# Point defects in crystals that contain zirconium: calculated gap between filled and empty levels and maximum atomic spin moment

Using r2SCAN in VASP, we computed the gap between filled and empty levels and maximum atomic spin moment of 9 point defects in crystals that contain zirconium. The table summarizes what came out. Before these calculations, all structures had been relaxed with PBEsol.

| crystal | crystal structure | defect | gap between filled and empty levels (eV) | max. spin moment of an atom (μB) |
|---|---|---|---|---|
| ZrO2 | P4_2/nmc | Zr vacancy, cell of 23 atoms | 0.894 | 0.65 |
| ZrHfTi2O8 | Cmm2 | 12.5% P | 0.343 | 0.35 |
| ZrTi3O8 | Cm | Ti vacancy (site 3 of 3), cell of 35 atoms | 0.099 | 0.61 |
| ZrHfO4 | P2_1/m | 12.5% F | 0.055 | 0.35 |
| ZrHfTiGeO8 | I-4 | Li interstitial, cell of 25 atoms | 0.000 | 0.43 |
| SrZrPd2Sb2 | R3m | Zr-on-Sb antisite (3-fold site), cell of 24 atoms | 0.000 | 0.22 |
| Zr3Si3N8 | R3 | N vacancy (next to 3 Si), cell of 27 atoms | 0.000 | 0.08 |
| Ba3ZrTi2O9 | Cmm2 | Ba vacancy (site 2 of 2), cell of 29 atoms | 0.000 | 0.21 |
| Mg2ZrO4 | Imma | La-doped, cell of 28 atoms | 0.000 | 0.34 |

Of the crystals listed, the Zr vacancy in ZrO2 has the largest maximum atomic spin moment (0.65 μB) and the N vacancy in Zr3Si3N8 has the smallest maximum atomic spin moment (0.08 μB). Sorting by maximum atomic spin moment and by gap between filled and empty levels gives broadly similar orders, since crystals with a larger maximum atomic spin moment tend to have a larger gap between filled and empty levels. When the Li interstitial in ZrHfTiGeO8 and ZrHfTi2O8 with 12.5% P are compared, the tendency is reversed: the Li interstitial in ZrHfTiGeO8 has the larger maximum atomic spin moment, 0.43 μB against 0.35 μB, yet its gap between filled and empty levels is smaller, 0.000 eV against 0.343 eV.